Maximum gap near the Fermi level and maximum atomic spin moment of point defects in crystals that contain aluminium

This table covers 7 point defects in crystals that contain aluminium. For each crystal it gives the maximum gap near the Fermi level and maximum atomic spin moment. The values come from calculations with LAK, run in VASP. The structures used here were not relaxed with the same method. Their relaxation had been done with r2SCAN.

| crystal | crystal structure | defect | max. gap near the Fermi level (eV) | max. spin moment of an atom (μB) |
|---|---|---|---|---|
| Y3Sc2AlN6 | P3m1 | 5.56% C | 0.5 | 0.301 |
| Al3Ga2InN6 | Cm | Ga vacancy (site 1 of 2), cell of 23 atoms | 1.1 | 0.547 |
| Al6GaP7 | Cm | P vacancy (site 6 of 7), cell of 41 atoms | 1.4 | 0.258 |
| Al3GaAs2P2 | Pm | As vacancy (next to 4 Al), cell of 31 atoms | 0.6 | 0.068 |
| ScAlO3 | R32 | Ge-doped, cell of 40 atoms | 3.0 | 0.345 |
| ScAl2BiO6 | R3 | Sc vacancy, cell of 39 atoms | 3.3 | 0.246 |
| AlN | zinc blende | Ge-doped, cell of 32 atoms | 1.6 | 0.325 |

Among these crystals, the maximum atomic spin moment is largest for the Ga vacancy in Al3Ga2InN6 (0.547 μB). It is smallest for the As vacancy in Al3GaAs2P2 (0.068 μB). No clear link between the maximum gap near the Fermi level and the maximum atomic spin moment appears in this table. The 3 crystals that contain nitrogen have a mean maximum atomic spin moment of 0.391 μB. The remaining crystals have a mean of 0.229 μB.